For 6 crystals that contain oxygen, the Grüneisen parameter, linear thermal expansion coefficient at 300 K and elastic constant C44 have been calculated with LDA, using VASP. The results are collected in the table below.

```
crystal,Grüneisen parameter at 300 K,linear thermal expansion at 300 K (×10⁻⁶/K),C44 (GPa)
MgO (zinc blende),0.72,5,84
SiO2 (rutile),1.15,4,252
NaRhO2 (R-3m),1.38,10,65
NaInO2 (R-3m),1.44,13,50
Li2O (antifluorite),1.33,17,67
NaCoO2 (R-3m),1.36,9,88
```

Among all entries, the elastic constant C44 is highest for SiO2, with 252 GPa, and lowest for NaInO2, with 50 GPa. The table shows a tendency for the linear thermal expansion coefficient at 300 K to decrease as the elastic constant C44 increases, though not without exceptions. One departure from the trend concerns Li2O and NaRhO2. With an elastic constant C44 of 67 GPa, Li2O lies above NaRhO2 at 65 GPa, but its linear thermal expansion coefficient at 300 K, 17 ×10⁻⁶/K, is larger than that of NaRhO2, 10 ×10⁻⁶/K. The 3 crystals that contain sodium have a mean elastic constant C44 of 68 GPa, compared with 134 GPa for the others.